### Computed Fermi velocity and density of states near the Fermi level of crystals that contain boron

We calculated Fermi velocity and density of states near the Fermi level for 10 crystals that contain boron with r2SCAN in GPAW 26.7.0, and the results are collected in the table below. The crystal structures had been relaxed beforehand with PBEsol. The mean atomic mass in the table is not a calculated result. It follows directly from the formula.

| crystal | mean atomic mass (u) | mean Fermi velocity (×10⁵ m/s) | DOS within 0.2 eV of the Fermi level (states/eV per atom) |
|---|---|---|---|
| TaB2 (P6/mmm) | 67.5 | 9.251 | 0.31 |
| AlBBiAs (P3m1) | 80.4 | 9.227 | 0.35 |
| BSbP2 (P-4m2) | 48.6 | 8.143 | 0.30 |
| InBSbAs (P3m1) | 80.6 | 7.868 | 0.38 |
| InBSbP (Pmm2) | 69.6 | 7.056 | 0.42 |
| ScB2 (P6/mmm) | 22.2 | 6.379 | 0.27 |
| AlBSbAs (P3m1) | 58.6 | 5.351 | 0.23 |
| B2SbN (P3m1) | 39.3 | 4.479 | 0.21 |
| Ta2B (CdI2 type) | 124.2 | 4.237 | 0.66 |
| Nb2B (CdI2 type) | 65.5 | 4.211 | 0.61 |

The highest density of states near the Fermi level in the table belongs to Ta2B, at 0.66 states/eV per atom, and the lowest to B2SbN, at 0.21 states/eV per atom. Sorting by density of states near the Fermi level mostly sorts by mean atomic mass as well: crystals with a higher density of states near the Fermi level generally show a higher mean atomic mass.

Nb2B goes against this: its density of states near the Fermi level is higher than that of AlBBiAs (0.61 states/eV per atom against 0.35 states/eV per atom), yet its mean atomic mass is lower (65.5 u against 80.4 u). Taking the 5 crystals that contain antimony as one group, their mean density of states near the Fermi level is 0.31 states/eV per atom, while the rest of the table averages 0.44 states/eV per atom.